For 11 crystals of space group Pmmm, the bulk modulus and longitudinal speed of sound were calculated with PET-OMat-S, using UPET 0.3.1. The values are collected below. The mean atomic mass is read off the formula, so it does not depend on the calculations.

| crystal | bulk modulus (GPa) | longitudinal speed of sound (km/s) | mean atomic mass (u) |
|---|---|---|---|
| CoNiCuPt | 171.8 | 4.63 | 94.1 |
| Ta3VSi4 | 167.8 | 5.07 | 88.3 |
| TiTa7C8 | 312.2 | 6.46 | 88.2 |
| Co3Ni2IrRu2 | 212.7 | 5.57 | 86.1 |
| Rb2Ge2I3Cl3 | 21.3 | 3.10 | 80.3 |
| NbCoNiRu | 215.4 | 6.09 | 77.9 |
| MnFeNiPd | 90.2 | 4.33 | 69.0 |
| TaNbAl12W2 | 131.2 | 6.03 | 60.3 |
| Zr5CrN6 | 230.0 | 7.51 | 49.3 |
| Zr2NbMoB8 | 253.3 | 8.90 | 38.1 |
| Sc3GaN4 | 192.0 | 8.63 | 32.6 |

The highest bulk modulus in the set belongs to TiTa7C8 at 312.2 GPa, the lowest to Rb2Ge2I3Cl3 at 21.3 GPa. Crystals with a higher longitudinal speed of sound mostly have a higher bulk modulus as well, though not in every case. One case against the tendency: TaNbAl12W2 has a longitudinal speed of sound of 6.03 km/s and CoNiCuPt one of 4.63 km/s, but the bulk modulus of TaNbAl12W2 (131.2 GPa) is lower than that of CoNiCuPt (171.8 GPa).

A calculation of this type cannot show that a crystal can be made. Several of the crystals here are so far only on paper.